# Computed band gaps of selected crystals of space group P6_3mc

We calculated the band gaps of 6 crystals of space group P6_3mc with PBE in VASP, and the table summarizes the results. Structural relaxation was done beforehand with PBEsol. Unlike the other columns, the mean atomic mass follows from the chemical formula and needs no calculation.

```
crystal   band gap (eV)  mean atomic mass (u)
CdTe               0.80                120.00
SiCO4              5.76                 17.35
ZnTe               1.37                 96.49
ZrHfMn4            0.00                 81.58
HgTe               0.00                164.09
Mg2Ti3O8           2.80                 24.63
```

For ZnTe 1.37 eV, CdTe 0.80 eV, HgTe 0.00 eV, where one element moves down its group and the rest is unchanged, the band gap decreases with each step. The mean atomic mass and the band gap tend to move in opposite directions here: a higher mean atomic mass usually comes with a smaller band gap. CdTe and ZrHfMn4 go against this trend. CdTe has the higher mean atomic mass of the two (120.00 u against 81.58 u), yet its band gap (0.80 eV) is larger than that of ZrHfMn4 (0.00 eV). The 3 crystals that contain tellurium have a mean band gap of 0.72 eV, compared with 2.85 eV for the others.